Computed elastic constant C11 and Poisson's ratio of crystals of three elements

Calculations with PBEsol in the unnamed plane-wave code gave the elastic constant C11 and Poisson's ratio of 11 crystals of three elements, which are listed in the table.

```json
[
  {"crystal": "NbWC", "structure": "P3m1", "C11 (GPa)": 518, "Poisson's ratio": 0.262},
  {"crystal": "ScTiN2", "structure": "P4/mmm", "C11 (GPa)": 497, "Poisson's ratio": 0.199},
  {"crystal": "YAlN2", "structure": "P4/mmm", "C11 (GPa)": 376, "Poisson's ratio": 0.201},
  {"crystal": "ZrRu2Si2", "structure": "I4/mmm", "C11 (GPa)": 306, "Poisson's ratio": 0.318},
  {"crystal": "HfCu2Si2", "structure": "I4/mmm", "C11 (GPa)": 232, "Poisson's ratio": 0.313},
  {"crystal": "Sc2AsS", "structure": "R-3m", "C11 (GPa)": 179, "Poisson's ratio": 0.233},
  {"crystal": "In6AsN5", "structure": "P31m", "C11 (GPa)": 179, "Poisson's ratio": 0.326},
  {"crystal": "Ge3SeS2", "structure": "P-3m1", "C11 (GPa)": 135, "Poisson's ratio": 0.203},
  {"crystal": "GaInP2", "structure": "P3m1", "C11 (GPa)": 127, "Poisson's ratio": 0.273},
  {"crystal": "SnPb6Se7", "structure": "R-3m", "C11 (GPa)": 93, "Poisson's ratio": 0.261},
  {"crystal": "BaMo3Te3", "structure": "P6_3/m", "C11 (GPa)": 72, "Poisson's ratio": 0.260}
]
```

In this set, the Poisson's ratio did not follow the elastic constant C11 in any clear way. At the two ends of the range of Poisson's ratio stood In6AsN5 with 0.326 and ScTiN2 with 0.199.